**Calculated density and transverse speed of sound for crystals that contain phosphorus**

This table holds calculated density and transverse speed of sound for 9 crystals that contain phosphorus. The method was PET-OMat-S+D3(BJ), and the program UPET.

```
crystal,density (g/cm³),transverse speed of sound (km/s)
Al3CuP2Se2 (P-4m2),3.7,3.18
Al2GaSbP2 (P3m1),3.7,2.96
Al3Ga2As3P2 (Imm2),3.9,3.32
AlGa4In2P7 (Imm2),4.1,3.20
Ga2InP3 (P6_3mc),4.4,3.03
AlGaIn3AsP4 (Cm),4.5,2.80
AlIn3Sb3P (R3m),5.2,2.12
In8As5P3 (Pm),5.2,2.26
In3As2P (P6_3mc),5.3,2.23
```

- Of the crystals listed, 6 contain indium. Their mean density is 4.8 g/cm³, while that of the others is 3.8 g/cm³.
- As a tendency, the crystals whose density is higher show a lower transverse speed of sound.
- Compared with Al2GaSbP2, AlGa4In2P7 has a higher density, 4.1 g/cm³ against 3.7 g/cm³. Its transverse speed of sound, however, is higher: 3.20 km/s against 2.96 km/s.